**Density, volume per atom and density of states near the Fermi level of crystals that contain hydrogen**

This table gives calculated values of density, volume per atom and density of states near the Fermi level for 7 crystals that contain hydrogen. The calculations were done with revPBE in GPAW.

```
crystal  structure  density (g/cm³)  volume per atom (Å³)  DOS within 0.2 eV of the Fermi level (states/eV per atom)
VH       rock salt              5.5                  7.82                                                      0.824
VH2       fluorite              4.6                  6.36                                                      0.508
PtH      rock salt             17.4                  9.35                                                      0.274
ZrH       P4_2/mmc              5.8                 13.24                                                      0.537
TiH2      fluorite              3.8                  7.31                                                      0.590
NbH2      fluorite              6.6                  7.93                                                      0.342
LuH2      fluorite              9.1                 10.73                                                      0.196
```

The largest volume per atom in this table is that of ZrH, 13.24 Å³, while the smallest is that of VH2, 6.36 Å³. In most cases, a crystal whose volume per atom is larger also has a higher density. Compared with PtH, ZrH has the larger volume per atom (13.24 Å³ against 9.35 Å³), yet its density of 5.8 g/cm³ is lower than the 17.4 g/cm³ of PtH. Remember that the density of a crystal is the mean atomic mass divided by the volume per atom. When the mass is given in u and the volume in Å³, the factor 1.6605 converts the answer to g/cm³.